**Comparing volume per atom and density of states near the Fermi level in crystals of space group P-62m**

Here we have 12 crystals of space group P-62m, and for each one the table lists the volume per atom and density of states near the Fermi level, all calculated with LDA in SIESTA 5.4.2. Here the method is LDA, which usually gives slightly smaller volumes than measured and therefore slightly high densities.

```
crystal      volume per atom (Å³)  DOS within 0.2 eV of the Fermi level (states/eV per atom)
Ni6Ge2P                    11.120                                                        0.2
Zr3Al3PdRh2                16.660                                                        0.5
TaN                        11.015                                                        0.1
Ni6Si2B                     9.734                                                        0.4
Al2Ni                      12.764                                                        0.4
Zr3Al3PdIr2                16.750                                                        0.4
MgAuP                      16.801                                                        0.1
Al2Pd                      14.625                                                        0.3
NbFeB                      10.522                                                        0.7
NbRuB                      11.882                                                        0.6
Al2Ir                      14.136                                                        0.2
PdPtSi                     13.900                                                        0.2
```

If we look down the volume per atom column, MgAuP has the largest volume per atom, 16.801 Å³, while Ni6Si2B has the smallest volume per atom, 9.734 Å³. Sorting these crystals by volume per atom tells us nothing clear about their density of states near the Fermi level.